Volume per atom and maximum atomic spin moment for a set of crystals that contain vanadium

The table below gives the calculated volume per atom and maximum atomic spin moment of 7 crystals that contain vanadium, obtained with PBE+U in VASP 6.6.1.

\begin{tabular}{lrrr}
\hline
crystal & structure & volume per atom (Å³) & max. spin moment of an atom (μB) \\
\hline
Rb2V2MnO8 & P4bm & 18.0 & 2.79 \\
Rb3ScV2O8 & P-3m1 & 17.3 & 0.00 \\
VMnHg2F10 & P2\_1/c & 15.5 & 3.86 \\
V4MnFeO12 & C2 & 14.7 & 4.56 \\
Eu3VB7 & Cmcm & 12.8 & 6.65 \\
Ta2VCo2O8 & C2/c & 11.7 & 2.70 \\
VAl3Cu3O8 & R-3m & 10.0 & 1.81 \\
\hline
\end{tabular}

The volume per atom ranges from 10.0 Å³ for VAl3Cu3O8 to 18.0 Å³ for Rb2V2MnO8. We see no obvious link between maximum atomic spin moment and volume per atom in this set. The 3 crystals that contain manganese have a mean volume per atom of 16.1 Å³, against 12.9 Å³ for the rest. Bear in mind that some of these crystals exist only on paper, and calculations of this kind do not tell us which can be made.